Calculations with PBEsol in SIESTA gave the formation energies of 9 crystals of space group I4/mmm. The table shows the results. Unlike the other columns, the mean atomic mass is not computed. It is fixed by the formula.

```
crystal   formation energy (eV/atom)  mean atomic mass (u)
Nb2Au3                       -0.1517                   155
Pd5Pt3                       -0.0229                   140
TlO                          -0.6768                   110
TlCu2Se2                     -0.1849                    98
Ba3Bi2O6                     -2.1431                    84
Ga4Ni                        -0.1532                    68
ZrTi2                         0.0778                    62
MgCd2N2                       0.0927                    55
Zn2SnO3                      -1.0959                    50
```

Knowing the mean atomic mass of a crystal here says little about its formation energy. Crystals that contain oxygen number 3. On average their formation energy is -1.3053 eV/atom, against -0.0570 eV/atom for the others.